On the mean nearest-neighbour distance and energy above the bulk of sheets that contain chlorine

The table below lists the mean nearest-neighbour distance and energy above the bulk of 9 sheets that contain chlorine. All values were calculated with PET-MAD-S 1.6+D3(BJ) using UPET.

| crystal | form | mean nearest-neighbour distance (Å) | energy above the bulk (J/m²) |
|---|---|---|---|
| TiPbCl6 | single layer | 2.40 | 0.193 |
| HfNCl | single layer | 2.28 | 0.219 |
| Re3Se4Cl | single layer | 2.47 | 0.357 |
| HfTiN2Cl2 | single layer | 2.19 | 0.251 |
| AgBiAsCl | single layer | 2.66 | 0.693 |
| CdCl2 | 5 layers | 2.64 | 0.236 |
| LuYCl6 | 2 layers | 2.59 | 0.167 |
| ZrHfN2Cl2 | single layer | 2.33 | 0.239 |
| MgCl2 | 4 layers | 2.50 | 0.223 |

The highest energy above the bulk in the table is found for AgBiAsCl (0.693 J/m²), and the lowest energy above the bulk for LuYCl6 (0.167 J/m²). When the entries are compared, no systematic connection is found between the energy above the bulk and the mean nearest-neighbour distance.